# Table of longitudinal speed of sound, Poisson's ratio, maximum zone-centre phonon frequency without LO shift and Young's modulus for crystals that contain sodium

Below are 9 crystals that contain sodium with their longitudinal speed of sound, Poisson's ratio, maximum zone-centre phonon frequency without LO shift and Young's modulus, each calculated with MACE-MPA-0 using MACE.

```
crystal                    longitudinal speed of sound (km/s)  Poisson's ratio  max. phonon at Γ, no LO shift (cm⁻¹)  Young's modulus (GPa)
NaLuBiI (P4/mmm)                                          2.9             0.27                                   164                  47.80
NaHfCu3Se4 (P-43m)                                        3.3             0.36                                   275                  34.06
NaScMn4As4 (C2/m)                                         4.2             0.32                                   273                  71.17
NaAs (P4/mmm)                                             4.3             0.28                                   184                  56.22
NaTaO2 (P6_3/mmc)                                         5.9             0.24                                   607                 265.22
Na2CrInO4 (C2/m)                                          6.1             0.24                                   504                 154.73
NaLaSn2O6 (Pmm2)                                          6.3             0.29                                   725                 184.04
NaLiAl2O4 (Pc)                                            7.2             0.23                                   839                 115.17
NaSbO3 (cubic perovskite)                                 7.4             0.23                                   717                 244.30
```

The longitudinal speed of sound and the maximum zone-centre phonon frequency without LO shift mostly rise together: a higher longitudinal speed of sound usually comes with a higher maximum zone-centre phonon frequency without LO shift. Against the trend, the maximum zone-centre phonon frequency without LO shift of NaAs is lower than that of NaHfCu3Se4, 184 cm⁻¹ against 275 cm⁻¹, although its longitudinal speed of sound is higher, 4.3 km/s against 3.3 km/s. Among the crystals that contain oxygen, 5 in number, the maximum zone-centre phonon frequency without LO shift averages 678 cm⁻¹. Among the rest it averages 224 cm⁻¹. NaLiAl2O4 shows the highest maximum zone-centre phonon frequency without LO shift in the table, at 839 cm⁻¹, while NaLuBiI shows the lowest maximum zone-centre phonon frequency without LO shift, at 164 cm⁻¹.